**Crystals with the spinel structure that contain oxygen: computed maximum atomic spin moment, mean nearest-neighbour distance and band gap**

Calculated values of the maximum atomic spin moment, mean nearest-neighbour distance and band gap are reported for 17 crystals with the spinel structure that contain oxygen. All calculations were performed with GPAW 26.7.0 at the PBEsol level.

<table>
<tr><th>crystal</th><th>max. spin moment of an atom (μB)</th><th>mean nearest-neighbour distance (Å)</th><th>band gap (eV)</th></tr>
<tr><td>Co2SiO4</td><td>2.560</td><td>1.779</td><td>0.0</td></tr>
<tr><td>Mn2SiO4</td><td>4.264</td><td>1.819</td><td>0.0</td></tr>
<tr><td>AlFe2O4</td><td>3.780</td><td>1.875</td><td>0.0</td></tr>
<tr><td>Fe2CoO4</td><td>2.142</td><td>1.903</td><td>0.0</td></tr>
<tr><td>FeCo2O4</td><td>3.284</td><td>1.919</td><td>0.0</td></tr>
<tr><td>MnFe2O4</td><td>3.671</td><td>1.924</td><td>0.0</td></tr>
<tr><td>Al2CoO4</td><td>2.422</td><td>1.926</td><td>0.8</td></tr>
<tr><td>MnAl2O4</td><td>4.277</td><td>1.945</td><td>1.5</td></tr>
<tr><td>CrRh2O4</td><td>2.644</td><td>1.959</td><td>0.0</td></tr>
<tr><td>Cr2CoO4</td><td>2.735</td><td>1.966</td><td>0.0</td></tr>
<tr><td>VCr2O4</td><td>2.868</td><td>1.972</td><td>0.0</td></tr>
<tr><td>Ti2MnO4</td><td>3.998</td><td>2.000</td><td>0.0</td></tr>
<tr><td>MnCr2O4</td><td>4.252</td><td>2.001</td><td>0.4</td></tr>
<tr><td>Cu2SnO4</td><td>0.623</td><td>2.019</td><td>0.0</td></tr>
<tr><td>MnRh2O4</td><td>4.064</td><td>2.032</td><td>0.6</td></tr>
<tr><td>In2FeO4</td><td>3.496</td><td>2.063</td><td>0.0</td></tr>
<tr><td>MnIn2O4</td><td>4.299</td><td>2.106</td><td>0.0</td></tr>
</table>

With 2.106 Å, the mean nearest-neighbour distance of MnIn2O4 is the largest in the set. The smallest mean nearest-neighbour distance, 1.779 Å, is calculated for Co2SiO4. Within this table, the mean nearest-neighbour distance shows no systematic dependence on the maximum atomic spin moment.